For 12 crystals that contain barium, I calculated the shear modulus, Debye temperature and Poisson's ratio with HSE06, using the unnamed plane-wave code. The values are collected below. The mean atomic mass follows from the formula alone and was not calculated.

```json
[
  {"crystal": "BaCaAlRuO6", "structure": "F-43m", "shear modulus (GPa)": 109.5, "elastic Debye temperature (K)": 637, "mean atomic mass (u)": 40.1, "Poisson's ratio": 0.25},
  {"crystal": "KBaTa2O6", "structure": "Fm-3m", "shear modulus (GPa)": 118.7, "elastic Debye temperature (K)": 539, "mean atomic mass (u)": 63.4, "Poisson's ratio": 0.26},
  {"crystal": "Ba2ZrPdO6", "structure": "Fm-3m", "shear modulus (GPa)": 102.7, "elastic Debye temperature (K)": 532, "mean atomic mass (u)": 56.8, "Poisson's ratio": 0.25},
  {"crystal": "Ba2TiTaO6", "structure": "Fm-3m", "shear modulus (GPa)": 105.9, "elastic Debye temperature (K)": 524, "mean atomic mass (u)": 59.9, "Poisson's ratio": 0.26},
  {"crystal": "Ba2TaGaO6", "structure": "Fm-3m", "shear modulus (GPa)": 91.6, "elastic Debye temperature (K)": 479, "mean atomic mass (u)": 62.1, "Poisson's ratio": 0.27},
  {"crystal": "BaMgAl3", "structure": "I-4m2", "shear modulus (GPa)": 37.7, "elastic Debye temperature (K)": 384, "mean atomic mass (u)": 48.5, "Poisson's ratio": 0.19},
  {"crystal": "Ba4CaO5", "structure": "I4/m", "shear modulus (GPa)": 40.0, "elastic Debye temperature (K)": 327, "mean atomic mass (u)": 66.9, "Poisson's ratio": 0.28},
  {"crystal": "BaMgGa3", "structure": "I-4m2", "shear modulus (GPa)": 35.4, "elastic Debye temperature (K)": 299, "mean atomic mass (u)": 74.2, "Poisson's ratio": 0.19},
  {"crystal": "BaCa3Sb2O", "structure": "I4mm", "shear modulus (GPa)": 26.0, "elastic Debye temperature (K)": 265, "mean atomic mass (u)": 73.9, "Poisson's ratio": 0.22},
  {"crystal": "BaMgSi3", "structure": "I-4m2", "shear modulus (GPa)": 14.6, "elastic Debye temperature (K)": 238, "mean atomic mass (u)": 49.2, "Poisson's ratio": 0.37},
  {"crystal": "Ba2SrCaLi4Bi4", "structure": "C2/m", "shear modulus (GPa)": 23.5, "elastic Debye temperature (K)": 212, "mean atomic mass (u)": 105.5, "Poisson's ratio": 0.20},
  {"crystal": "Ba3GaO", "structure": "Pm-3m", "shear modulus (GPa)": 15.3, "elastic Debye temperature (K)": 180, "mean atomic mass (u)": 99.5, "Poisson's ratio": 0.31}
]
```

There is a general tendency for the shear modulus to be higher in crystals whose Debye temperature is higher, with some departures. Compare BaCaAlRuO6 with KBaTa2O6. The Debye temperature is 637 K for BaCaAlRuO6 and 539 K for KBaTa2O6, so it is higher for BaCaAlRuO6, yet the shear modulus of BaCaAlRuO6, 109.5 GPa, is lower than the 118.7 GPa of KBaTa2O6. Of the crystals listed, 3 contain tantalum. Their mean Debye temperature is 514 K, while the others have a mean of 342 K.